# Crystals of space group R-3m that contain selenium, calculated density and volume per atom

Using CP2K 2026.2 with rev-vdW-DF2, we computed the density and volume per atom of 11 crystals of space group R-3m that contain selenium. The table gives the values. The column for mean atomic mass came from the formula alone, not from the calculations.

| crystal | density (g/cm³) | mean atomic mass (u) | volume per atom (Å³) |
|---|---|---|---|
| RbTe2Se6 | 4.2 | 90.50 | 35.638 |
| Pb4Te3Se | 7.8 | 161.32 | 34.258 |
| Pb5Te2Se3 | 7.8 | 152.81 | 32.690 |
| Pb8Te4SeS3 | 7.6 | 146.45 | 31.995 |
| Bi2TeSe2 | 7.4 | 140.70 | 31.567 |
| TlBiSe2 | 7.8 | 142.83 | 30.517 |
| ScTlSe2 | 6.5 | 101.82 | 26.069 |
| GeSnSe2 | 5.6 | 87.32 | 25.755 |
| GeSb2Se4 | 6.0 | 90.29 | 25.168 |
| GeSe | 5.1 | 75.80 | 24.902 |
| Mg3ZnSe4 | 4.5 | 56.77 | 20.805 |

The volume per atom was largest for RbTe2Se6 (35.638 Å³) and smallest for Mg3ZnSe4 (20.805 Å³). As a tendency, a higher mean atomic mass went with a larger volume per atom in this table. An exception to this was found in Pb8Te4SeS3 compared with RbTe2Se6: 146.45 u against 90.50 u for the mean atomic mass, which is higher for Pb8Te4SeS3, but 31.995 Å³ against 35.638 Å³ for the volume per atom, which is smaller for Pb8Te4SeS3. We split the table into the 5 crystals that contain tellurium and the rest. Their mean volumes per atom were 33.230 Å³ and 25.536 Å³.